# Debye temperature and mean nearest-neighbour distance of crystals that contain chlorine

The table below collects the Debye temperature and mean nearest-neighbour distance for 14 crystals that contain chlorine, computed with SevenNet-0 in SevenNet 0.13.0.

| crystal | elastic Debye temperature (K) | mean nearest-neighbour distance (Å) |
|---|---|---|
| Ti2NClF2 (Pmmm) | 530.69 | 2.096 |
| Ca2ClF3 (R3m) | 368.63 | 2.382 |
| NaLi3H8Cl4O4 (C2/m) | 358.54 | 1.457 |
| La2C2BrN4Cl (Pm) | 309.76 | 1.882 |
| CaCdH2Cl2O2 (P3m1) | 245.24 | 1.770 |
| SrCl2 (fluorite) | 244.45 | 3.053 |
| Rb4ClF3 (Pm-3m) | 205.70 | 3.037 |
| Na2V3Cl8 (R-3m) | 196.50 | 2.555 |
| Pb2ClF3 (R3m) | 170.92 | 2.560 |
| RbCl (rock salt) | 162.20 | 3.356 |
| Na6I5Cl (C2/m) | 151.52 | 3.077 |
| Cs2ClF (R-3m) | 137.61 | 3.221 |
| Cs3RbLi2In2Cl12 (R3m) | 137.11 | 2.786 |
| RbKHfCl6 (F-43m) | 119.73 | 2.721 |

Of all the crystals here, Ti2NClF2 gives the highest Debye temperature, 530.69 K, and RbKHfCl6 the lowest Debye temperature, 119.73 K. Broadly, crystals with a larger mean nearest-neighbour distance have a lower Debye temperature, though not every pair follows this. One exception is RbCl against RbKHfCl6: RbCl has the larger mean nearest-neighbour distance (3.356 Å against 2.721 Å), yet its Debye temperature is higher, 162.20 K against 119.73 K. If you put Ca2ClF3 next to CaCdH2Cl2O2, you see the tendency fail again. The mean nearest-neighbour distance of Ca2ClF3 is larger (2.382 Å against 1.770 Å), but its Debye temperature (368.63 K) is higher than that of CaCdH2Cl2O2 (245.24 K). On average, the 4 crystals that contain rubidium come to a Debye temperature of 156.19 K, while the remaining crystals average 271.39 K.